# Calculated maximum shift of a host atom, maximum atomic spin moment and maximum gap near the Fermi level of point defects in crystals that contain nitrogen

We calculate the maximum shift of a host atom, maximum atomic spin moment and maximum gap near the Fermi level of 6 point defects in crystals that contain nitrogen with r2SCAN+rVV10, using the unnamed plane-wave code, and collect the results in the table below.

```
crystal,crystal structure,defect,max. shift of a host atom (Å),max. spin moment of an atom (μB),max. gap near the Fermi level (eV)
B6PN5,P31m,"N interstitial, cell of 37 atoms",0.6,0.255,2.412
Mg3BN3,P4/mmm,"B vacancy, cell of 55 atoms",0.3,0.415,0.660
BN,R3m,"B vacancy, cell of 49 atoms",0.1,0.437,2.520
ScAlN2,P4/mmm,"Sc vacancy, cell of 63 atoms",0.3,0.487,1.196
Al2GaInN4,P-42m,"In vacancy, cell of 31 atoms",0.0,0.511,1.026
Al3Ga5N8,P3m1,"Ga vacancy (site 5 of 5), cell of 47 atoms",0.2,0.578,1.586
```

The maximum gap near the Fermi level and the maximum atomic spin moment show no clear relation in this table. The maximum gap near the Fermi level ranges from 0.660 eV for the B vacancy in Mg3BN3 to 2.520 eV for the B vacancy in BN.